# Calculated work function, mean nearest-neighbour distance and density of states near the Fermi level for films that contain titanium

For 10 films that contain titanium, the table gives the work function, mean nearest-neighbour distance and density of states near the Fermi level. These values come from calculations with r2SCAN, carried out in the unnamed plane-wave code.

| crystal | crystal structure | film | work function (eV) | mean nearest-neighbour distance (Å) | DOS within 0.2 eV of the Fermi level (states/eV per atom) |
|---|---|---|---|---|---|
| TiTaC2(110) | P4/mmm | 13.3 Å | 3.75 | 2.1513 | 0.29 |
| Hf2TiCN2(010) | Imm2 | 11.3 Å | 2.59 | 2.1695 | 0.35 |
| ZrTiNbN3(010) | Imm2 | 4.4 Å | 2.54 | 2.1445 | 0.44 |
| TiNbCN(11-20) | R3m | 4.6 Å | 3.72 | 2.0759 | 0.46 |
| Ti3Mo3As2N4(10-10) | – | 7 Å, As at the surface | 4.89 | 2.1711 | 0.60 |
| TiIr2WO8(010) | Immm | 9.7 Å | 5.64 | 1.9220 | 0.65 |
| TiSiGe(010) | – | 9 Å, Ge at the surface | 3.76 | 2.5250 | 0.69 |
| Ti3Ta2NbC3(11-20) | – | 9 Å, Nb at the surface | 3.21 | 2.0821 | 0.71 |
| TiVCo2Si2(100) | Pmn2_1 | 7.2 Å | 4.59 | 2.2793 | 0.95 |
| Ti2N(101) | rutile | 5.1 Å | 2.96 | 2.0106 | 0.98 |

Between the density of states near the Fermi level and the work function there is no clear relation in this table. The 3 crystals that contain niobium have a mean work function of 3.16 eV, the others one of 4.03 eV. No crystal in the table exceeds TiIr2WO8(010) in work function, which reaches 5.64 eV there, and none falls below ZrTiNbN3(010), at 2.54 eV.